### Table of formation energy and band gap for crystals of space group R3m that contain sulfur

The following table summarises the formation energy and band gap of 7 crystals of space group R3m that contain sulfur, each calculated with r2SCAN+D4 as implemented in the unnamed code.

```
crystal,formation energy (eV/atom),band gap (eV)
ZnS,-1.041,2.8
Zn2Cd2SeS3,-0.876,1.6
Bi2TeSeS,-0.349,1.3
Ag4Bi4Se7S,-0.334,0.5
Cu3AsSe3S,-0.209,0.0
Ga4CdBi4S,-0.146,0.0
Cu3AsSeS3,-0.285,0.0
```

- Looking down the table, one sees that the band gap mostly runs opposite to the formation energy: crystals with a higher formation energy usually have a smaller band gap.
- For the 3 crystals that contain bismuth, the mean formation energy comes to −0.276 eV/atom. The other crystals give a mean of −0.603 eV/atom.
- The formation energy ranges from −1.041 eV/atom for ZnS to −0.146 eV/atom for Ga4CdBi4S.